## Crystals of space group Pbam that contain oxygen: volume per atom and lattice parameter b

What follows are calculated volume per atom and lattice parameter b for 6 crystals of space group Pbam that contain oxygen. I did the calculations in SevenNet 0.13.0 at the SevenNet-0 level. Keep in mind that the mean atomic mass is not a computed result. It is fixed by the composition.

```
crystal	volume per atom (Å³)	b (Å)	mean atomic mass (u)
Zn2SiO4	9.516	9.4607	32
Mg2SnO4	11.522	9.9422	33
Cd2SnO4	13.300	10.1083	58
Ca2PbO4	14.310	9.9377	50
PbZrO3	14.922	11.9355	69
Ta2O5	18.562	11.9403	63
```

Where the mean atomic mass is higher, the lattice parameter b is mostly larger as well. Ca2PbO4 and Mg2SnO4 don't fit the trend. Although Ca2PbO4 has the higher mean atomic mass (50 u versus 33 u), its lattice parameter b is smaller: 9.9377 Å against 9.9422 Å.